The following 14 crystals that contain selenium were calculated with PET-OMat-S+D3(BJ) in UPET 0.3.1, and the table gives their lattice thermal conductivity at 300 K and formation energy.

\begin{tabular}{lrrr}
\hline
crystal & structure & lattice thermal conductivity at 300 K (W/(m K)) & formation energy (eV/atom) \\
\hline
WSe2 & R3m & 36.6 & -0.554 \\
WSe2 & P6\_3mc & 31.3 & -0.553 \\
MoSe2 & P6\_3/mmc & 29.7 & -0.684 \\
WTeSe & R3m & 19.6 & -0.288 \\
MgSe & wurtzite & 16.3 & -1.228 \\
Zn3CdSeS3 & R3m & 10.7 & -0.758 \\
Zn2TeSe & I-42d & 10.0 & -0.511 \\
Zn2CdSe2S & Imm2 & 8.8 & -0.666 \\
CdSe & zinc blende & 8.8 & -0.551 \\
InSe & P-6m2 & 6.8 & -0.490 \\
Cd2TeSe & I-42d & 3.9 & -0.447 \\
Mg3HgSe4 & P-43m & 2.3 & -0.949 \\
BaSe3 & P-42\_1m & 1.0 & -1.073 \\
BaSe3 & Cmcm & 0.6 & -0.981 \\
\hline
\end{tabular}

Of the crystals listed, WSe2 (R3m) has the highest lattice thermal conductivity at 300 K, at 36.6 W/(m K), and BaSe3 (Cmcm) the lowest, at 0.6 W/(m K). Within this set, the lattice thermal conductivity at 300 K does not follow the formation energy in any evident way.

WSe2 (P6_3mc) and CdSe have nearly the same formation energy (−0.553 eV/atom and −0.551 eV/atom) but clearly different lattice thermal conductivities at 300 K (31.3 W/(m K) and 8.8 W/(m K)). Averaged over the 3 crystals that contain tungsten, the lattice thermal conductivity at 300 K is 29.2 W/(m K), against 9.0 W/(m K) for the remaining crystals.